### Calculated density and mean nearest-neighbour distance of crystals of space group Cm

Using CP2K with PBE, the density and mean nearest-neighbour distance were calculated for 10 crystals of space group Cm, and the results are collected below.

\begin{tabular}{lrr}
\hline
crystal & density (g/cm³) & mean nearest-neighbour distance (Å) \\
\hline
Si8GeSn2C5 & 3.9 & 2.0186 \\
TiSiSN2 & 3.1 & 1.8571 \\
TiSnSe2S2 & 4.4 & 2.5077 \\
Ga2AsP & 4.5 & 2.4251 \\
Si9C & 2.4 & 2.1875 \\
AlGa5Sb5P & 4.9 & 2.5975 \\
In4SbAs2P & 5.1 & 2.6608 \\
Ru3Te5Se & 7.8 & 2.6150 \\
Al5GaSb2As4 & 4.0 & 2.5204 \\
Ti7NiSi8 & 4.3 & 2.4695 \\
\hline
\end{tabular}

In terms of density, Ru3Te5Se (7.8 g/cm³) and Si9C (2.4 g/cm³) mark the two ends of the range. In general, the density is higher where the mean nearest-neighbour distance is larger, although the trend is not strict. The tendency does not hold for Al5GaSb2As4 compared with Ga2AsP. Although the mean nearest-neighbour distance of Al5GaSb2As4 is larger, 2.5204 Å as opposed to 2.4251 Å, its density of 4.0 g/cm³ is lower than the 4.5 g/cm³ of Ga2AsP. Of the crystals listed, 4 contain silicon. Their mean density is 3.4 g/cm³, while that of the others is 5.1 g/cm³. AlGa5Sb5P (mean nearest-neighbour distance 2.5975 Å, density 4.9 g/cm³) and Ru3Te5Se (mean nearest-neighbour distance 2.6150 Å, density 7.8 g/cm³) are nearly matched in the first property and distinct in the second.

PBE usually gives volumes slightly larger than measured ones, and therefore densities that are slightly too low.